### Surface energy, work function, density of states near the Fermi level and mean nearest-neighbour distance of films that contain tungsten

The numbers in this table are calculated, not measured: surface energy, work function, density of states near the Fermi level and mean nearest-neighbour distance for 6 films that contain tungsten, from r2SCAN+rVV10 runs in the unnamed code.

| crystal | crystal structure | film | surface energy (J/m²) | work function (eV) | DOS within 0.2 eV of the Fermi level (states/eV per atom) | mean nearest-neighbour distance (Å) |
|---|---|---|---|---|---|---|
| TaWMo(100) | I4mm | 9.5 Å | 4.234 | 4.32 | 0.868 | 2.658 |
| TaWC(11-20) | P3m1 | 4.6 Å | 3.892 | 3.85 | 0.732 | 2.079 |
| NbWMo2(010) | Cmm2 | 6.8 Å | 3.405 | 4.85 | 0.904 | 2.704 |
| Ta3WMo2(110) | P4/mmm | 6.8 Å | 3.379 | 4.83 | 0.986 | 2.750 |
| RuWN(100) | P4/nmm | 7.0 Å | 3.217 | 4.66 | 0.613 | 2.179 |
| WMoN2(11-20) | P3m1 | 7.3 Å | 1.692 | 4.20 | 0.423 | 1.981 |

Of all crystals in the table, NbWMo2(010) has the largest work function (4.85 eV) and TaWC(11-20) the smallest work function (3.85 eV). There is a general tendency for a larger mean nearest-neighbour distance to come with a larger work function. Not every pair follows it. For TaWMo(100) the mean nearest-neighbour distance is 2.658 Å and for RuWN(100) it is 2.179 Å, but the work function of TaWMo(100) (4.32 eV) is smaller than that of RuWN(100) (4.66 eV).